The table below lists the maximum gap near the Fermi level and defect formation energy of 14 point defects in crystals that contain phosphorus, all calculated with r2SCAN+D4 in the unnamed plane-wave code.

| crystal | crystal structure | defect | max. gap near the Fermi level (eV) | defect formation energy (eV) |
|---|---|---|---|---|
| NaLiAsPN4 | I-4 | O interstitial, cell of 33 atoms | 3.330 | 0.921 |
| In4AsPO10 | P1 | O vacancy (site 5 of 10), cell of 31 atoms | 2.300 | 2.807 |
| Ga3In2P3S3 | Pmm2 | S interstitial, cell of 34 atoms | 1.754 | 0.624 |
| Al3GaP4 | P-43m | P vacancy, cell of 31 atoms | 1.340 | 4.667 |
| Ga7As3P4 | R3 | P interstitial, cell of 43 atoms | 1.101 | 3.772 |
| Al2SbP | R3m | F interstitial, cell of 29 atoms | 0.904 | -3.405 |
| Ga4SbAsP2 | I-4 | Ga-on-As antisite, cell of 40 atoms | 0.869 | 2.227 |
| In4PN3 | P-43m | In interstitial, cell of 33 atoms | 0.854 | 2.385 |
| Ga4P3N | P-4m2 | P interstitial, cell of 33 atoms | 0.533 | 1.385 |
| Cd2PCl | R3m | Cl vacancy, cell of 27 atoms | 0.531 | 2.833 |
| GaInP2 | P3m1 | P-on-In antisite, cell of 36 atoms | 0.401 | 2.126 |
| Al4PN3 | P-43m | N-on-P antisite, cell of 64 atoms | 0.388 | -3.629 |
| Al2GaAs2P | P3m1 | P-on-Ga antisite, cell of 24 atoms | 0.345 | 2.766 |
| Ga4In3As2P5 | Cm | P vacancy (site 3 of 5), cell of 27 atoms | 0.231 | 2.985 |

No other crystal in the table reaches the maximum gap near the Fermi level of the O interstitial in NaLiAsPN4, 3.330 eV, and none falls below that of the P vacancy in Ga4In3As2P5, 0.231 eV. No clear link between maximum gap near the Fermi level and defect formation energy emerges from these rows. The defects are neutral, and their energies refer to atoms exchanged with the pure elements.